## Calculated outward shift of the neighbours and maximum shift of a host atom of thallium vacancies

In this round I calculated outward shift of the neighbours and maximum shift of a host atom for 8 thallium vacancies using VASP with PBEsol, and I list the values here.

| crystal | crystal structure | defect | mean outward shift of neighbours (Å) | max. shift of a host atom (Å) |
|---|---|---|---|---|
| Tl3IBr2 | P-6m2 | Tl vacancy (next to 3 Br and 3 I), cell of 23 atoms | 0.087 | 0.32 |
| InTlS2 | R-3m | Tl vacancy, cell of 27 atoms | 0.012 | 0.09 |
| Al3Tl3SbAs2P3 | P31m | Tl vacancy (next to 3 P and 1 Sb), cell of 35 atoms | -0.303 | 0.34 |
| AlTlF4 | I4/mcm | Tl vacancy, cell of 23 atoms | 0.261 | 0.39 |
| ZnGaTlO4 | R3m | Tl vacancy, cell of 27 atoms | 0.164 | 0.21 |
| TlPt5Si | P4/mmm | Tl vacancy, +2.25% biaxial strain in the (001) plane, cell of 27 atoms | -0.077 | 0.13 |
| TlBiSe2 | R-3m | Tl vacancy, cell of 27 atoms | 0.005 | 0.07 |
| AlTlAsP | P3m1 | Tl vacancy, cell of 35 atoms | -0.526 | 0.69 |

- The Tl vacancy in AlTlAsP comes out with the largest maximum shift of a host atom in the table, 0.69 Å, while the smallest maximum shift of a host atom, 0.07 Å, belongs to the Tl vacancy in TlBiSe2.
- I see no clear relation between maximum shift of a host atom and outward shift of the neighbours in this table.
- The 3 crystals that contain aluminium have a mean maximum shift of a host atom of 0.47 Å, while the others average 0.16 Å.